# Table of density and mean nearest-neighbour distance for crystals that contain cadmium

Calculations with PET-OMAD-S in UPET 0.3.1 supplied the density and mean nearest-neighbour distance shown below for 19 crystals that contain cadmium. The column of mean atomic mass is fixed by the formula of each crystal and is not a computed result.

| crystal | structure | mean atomic mass (u) | density (g/cm³) | mean nearest-neighbour distance (Å) |
|---|---|---|---|---|
| Cd2AgAuSb2 | P-4m2 | 129 | 9.12 | 2.836 |
| CdTe5 | Pmna | 125 | 6.78 | 2.994 |
| CdPbSe2 | P6_3mc | 119 | 6.71 | 2.695 |
| Cd4Te3S | Pm | 108 | 5.67 | 2.668 |
| Cd5Te2Se3 | R3m | 105 | 5.74 | 2.667 |
| La2CdSi | Amm2 | 105 | 6.28 | 2.958 |
| CdSn2As2 | R-3m | 100 | 6.91 | 2.780 |
| MgCd3Ag4 | Im-3m | 99 | 9.15 | 2.859 |
| Zn2CdSb2 | P-3m1 | 97 | 6.93 | 2.781 |
| Ca3Cd2Hg | P-3m1 | 91 | 5.73 | 3.219 |
| SrGa2Cd2 | I4/mmm | 90 | 6.61 | 2.770 |
| BeCd5Se6 | P-3m1 | 87 | 6.89 | 2.735 |
| Cd2SeS | P4/mmm | 84 | 6.61 | 2.759 |
| Cd2AgCCl | P4/mmm | 76 | 7.12 | 2.397 |
| MgCd3Se2S2 | Cm | 73 | 4.69 | 2.514 |
| CdZnS2 | I-42d | 60 | 4.61 | 2.375 |
| CaCd3F8 | Pm-3m | 44 | 5.58 | 2.338 |
| MgZn2CdO4 | Pm | 41 | 5.36 | 1.991 |
| V2ZnCdO7 | C2/m | 36 | 4.58 | 1.784 |

At one end of the range stands Ca3Cd2Hg, with a mean nearest-neighbour distance of 3.219 Å. At the other stands V2ZnCdO7, with 1.784 Å. There is a general tendency for the mean nearest-neighbour distance to be larger in crystals with a higher mean atomic mass. Compared with Ca3Cd2Hg, CdPbSe2 has the higher mean atomic mass (119 u against 91 u) and yet the smaller mean nearest-neighbour distance (2.695 Å against 3.219 Å).